The table lists the densities of states near the Fermi level of 11 crystals of two elements, calculated with r2SCAN+D4 in VASP 6.6.1. These calculations use structures previously relaxed with PBE. The formula alone sets the mean atomic mass, so this column is not a calculated result.

```
crystal	structure	DOS within 0.2 eV of the Fermi level (states/eV per atom)	mean atomic mass (u)
CuAu2	P-3m1	0.272	152
CuAu	P4/mmm	0.296	130
Rb5Hg3	P3m1	0.601	129
Cs5Ag3	P3m1	0.655	124
Ba3N	P6_3/mcm	0.697	106
Rb5Ag3	P3m1	0.490	94
NaAg2	cubic Laves	0.285	80
NaSb	P6_3/mmc	0.724	72
K5Ag3	P3m1	0.483	65
Mg2Cu5	I4/mmm	0.309	52
Ca2N	R-3m	0.270	31
```

At 0.724 states/eV per atom, the density of states near the Fermi level of NaSb is the highest in the set. Ca2N has the lowest, 0.270 states/eV per atom. We see no clear trend linking the mean atomic mass to the density of states near the Fermi level in these data. For the 3 crystals that contain copper, the density of states near the Fermi level averages 0.292 states/eV per atom. The rest average 0.526 states/eV per atom. The mean atomic mass hardly separates CuAu (130 u) from Rb5Hg3 (129 u), while the density of states near the Fermi level does: 0.296 states/eV per atom against 0.601 states/eV per atom. Moving one element down its group, the density of states near the Fermi level rises at each step: K5Ag3 0.483 states/eV per atom, Rb5Ag3 0.490 states/eV per atom, Cs5Ag3 0.655 states/eV per atom.